Calculated values of density of states near the Fermi level and change in volume per atom for point defects in crystals that contain carbon

The following table contains the calculated density of states near the Fermi level and change in volume per atom for 15 point defects in crystals that contain carbon. All values were obtained with r2SCAN in VASP.

| crystal | crystal structure | defect | DOS within 0.4 eV of the Fermi level (states/eV per atom) | change in volume (%) |
|---|---|---|---|---|
| Nb2C | CdI2 type | Hf-doped, cell of 27 atoms | 0.44 | 0.66 |
| Zr2HfCN2 | P3m1 | 12.5% S | 0.26 | 3.89 |
| TaMoC2 | Imm2 | 25% W | 0.44 | −1.29 |
| TaNbC2 | P-3m1 | 12.5% Sb | 0.33 | 1.12 |
| Si6GeC5 | Pmm2 | 16.7% Ga | 0.20 | 2.41 |
| Si5Ge2C3 | R3m | 16.7% B | 0.15 | 1.36 |
| Nb4P3C | P3m1 | 16.7% S | 0.47 | 0.18 |
| HfTiCN | Pm | 12.5% Cl | 0.32 | 2.95 |
| YNiC2 | Amm2 | Pd-doped, cell of 32 atoms | 0.29 | 1.75 |
| TaNb2SiC4 | P3m1 | N-doped, cell of 32 atoms | 0.40 | −0.52 |
| Hf2CN | P2/m | S-doped, cell of 24 atoms | 0.24 | 3.84 |
| Al3InC3 | P-6m2 | 16.7% Sn | 0.19 | 4.19 |
| NbMoC2 | P-3m1 | 25% Ta | 0.59 | −0.03 |
| Sc2C | CdI2 type | O-doped, cell of 27 atoms | 0.78 | −1.97 |
| Zr2Al4C5 | R-3m | 8.33% Sn | 0.12 | 1.62 |

When the crystals were compared pairwise, the one with the higher density of states near the Fermi level usually had the smaller change in volume per atom. For Zr2HfCN2 with 12.5% S and Zr2Al4C5 with 8.33% Sn, the relation was reversed: Zr2HfCN2 with 12.5% S had the higher density of states near the Fermi level (0.26 states/eV per atom, compared with 0.12 states/eV per atom), yet its change in volume per atom (3.89 %) was larger than that of Zr2Al4C5 with 8.33% Sn (1.62 %). Among these crystals, the density of states near the Fermi level reached its maximum of 0.78 states/eV per atom for O-doped Sc2C and its minimum of 0.12 states/eV per atom for Zr2Al4C5 with 8.33% Sn.